For 6 crystals of the CsCl type that contain aluminium, the formation energy, lattice parameter a and elastic constant C12 below were calculated with r2SCAN using the unnamed plane-wave code.

| crystal | formation energy (eV/atom) | a (Å) | C12 (GPa) |
|---|---|---|---|
| AlFe | −0.110 | 2.85 | 207 |
| AlIr | −1.037 | 2.99 | 203 |
| AlRu | −0.720 | 2.98 | 157 |
| AlPd | −0.899 | 3.05 | 150 |
| AlNi | −0.677 | 2.86 | 150 |
| ScAl | −0.494 | 3.37 | 73 |

Elastic constant C12 and lattice parameter a tend to run opposite ways: a higher elastic constant C12 mostly means a smaller lattice parameter a. AlIr is an exception: its elastic constant C12 is higher than that of AlNi (203 GPa against 150 GPa), yet its lattice parameter a is larger (2.99 Å against 2.86 Å). The elastic constant C12 ranges from 73 GPa for ScAl to 207 GPa for AlFe.